Ionisation energy, minimum direct gap and electron affinity across films that contain aluminium

I calculated the ionisation energy, minimum direct gap and electron affinity for 11 films that contain aluminium with PBE, using GPAW 26.7.0, and put the results in the table below. Before these calculations, the structures had been relaxed with PBEsol, which is another method.

<table>
<tr><th>crystal</th><th>crystal structure</th><th>film</th><th>ionisation energy (eV)</th><th>minimum direct gap (eV)</th><th>electron affinity (eV)</th></tr>
<tr><td>AlGaInAs3(100)</td><td>Imm2</td><td>4.1 Å</td><td>5.01</td><td>1.533</td><td>3.48</td></tr>
<tr><td>AlInSbN(11-20)</td><td>P3m1</td><td>3.9 Å</td><td>4.91</td><td>1.622</td><td>3.29</td></tr>
<tr><td>Al4GaP5(100)</td><td>I-4</td><td>13.0 Å</td><td>5.54</td><td>1.079</td><td>4.70</td></tr>
<tr><td>Al2AsP(010)</td><td>Pmc2_1</td><td>13.6 Å</td><td>5.33</td><td>1.562</td><td>3.99</td></tr>
<tr><td>Al6SbAsP4(010)</td><td>Cm</td><td>17.9 Å</td><td>4.97</td><td>1.076</td><td>4.38</td></tr>
<tr><td>TaAlO4(010)</td><td>Pbcn</td><td>5.6 Å</td><td>7.54</td><td>4.360</td><td>3.19</td></tr>
<tr><td>InAlN2(11-20)</td><td>R3m</td><td>8.2 Å</td><td>5.10</td><td>0.898</td><td>4.25</td></tr>
<tr><td>Al2BiAs(11-20)</td><td>P3m1</td><td>4.2 Å</td><td>4.98</td><td>1.642</td><td>3.39</td></tr>
<tr><td>AlHO2(001)</td><td>Pa-3</td><td>7.1 Å</td><td>6.87</td><td>4.094</td><td>2.77</td></tr>
<tr><td>Al2GaAs2P(100)</td><td>Imm2</td><td>7.9 Å</td><td>5.32</td><td>1.595</td><td>4.21</td></tr>
<tr><td>InAlSb2(11-20)</td><td>R3m</td><td>11.2 Å</td><td>4.54</td><td>0.819</td><td>3.94</td></tr>
</table>

TaAlO4(010) has the largest minimum direct gap in the table (4.360 eV), and InAlSb2(11-20) has the smallest minimum direct gap (0.819 eV). Crystals with a larger minimum direct gap mostly have a smaller electron affinity, though not in every case. Al4GaP5(100) doesn't fit that tendency. Its minimum direct gap is larger than that of InAlSb2(11-20) (1.079 eV against 0.819 eV), yet its electron affinity is larger (4.70 eV against 3.94 eV). AlInSbN(11-20) and Al2GaAs2P(100) have nearly the same minimum direct gap (1.622 eV and 1.595 eV), but clearly different values of electron affinity: 3.29 eV and 4.21 eV.